Below are calculated maximum gap near the Fermi level and substitution energy for 14 silver-doped crystals. The method throughout is PBEsol, and the code is the unnamed code.

```
crystal,crystal structure,defect,max. gap near the Fermi level (eV),substitution energy (eV)
Al2O3,R-3c,"Ag-doped, cell of 70 atoms",4.0,9.5
BiFeO3,R3c,"Ag-doped, cell of 30 atoms",0.2,2.8
Cd2AsP3,C2,"Ag-doped, cell of 24 atoms",0.6,0.9
LiNbO3,R3c,"Ag-doped, cell of 40 atoms",2.4,4.1
TiSi2O6,C2,"Ag-doped, cell of 36 atoms",2.5,12.5
Si3N4,P6_3/m,"Ag-doped, cell of 42 atoms",3.5,10.0
Ta2O5,C2/c,"Ag-doped, cell of 28 atoms",2.3,12.8
MgHgS2,Cm,"Ag-doped, cell of 32 atoms",0.9,3.5
Mg2GeO4,spinel,"Ag-doped, cell of 56 atoms",1.7,6.7
MgZn5O6,P3m1,"Ag-doped, cell of 36 atoms",0.6,3.9
Cd3Cu2Sn3O8,C2,"Ag-doped, cell of 32 atoms",0.2,1.3
MgMoO4,C2/m,"Ag-doped, cell of 24 atoms",2.4,6.6
ZnCd2Te3,Imm2,"Ag-doped, cell of 30 atoms",0.7,1.2
ZnS,zinc blende,"Ag-doped, cell of 54 atoms",1.8,2.4
```

For the 3 entries that contain cadmium, the mean maximum gap near the Fermi level comes to 0.5 eV. For all other entries it is 2.0 eV. The maximum gap near the Fermi level and the substitution energy mostly rise together here, with a few crystals out of step. An exception to watch for is Ag-doped Al2O3. Its maximum gap near the Fermi level of 4.0 eV is above the 2.3 eV of Ag-doped Ta2O5, and still its substitution energy (9.5 eV) is lower than that of Ag-doped Ta2O5 (12.8 eV).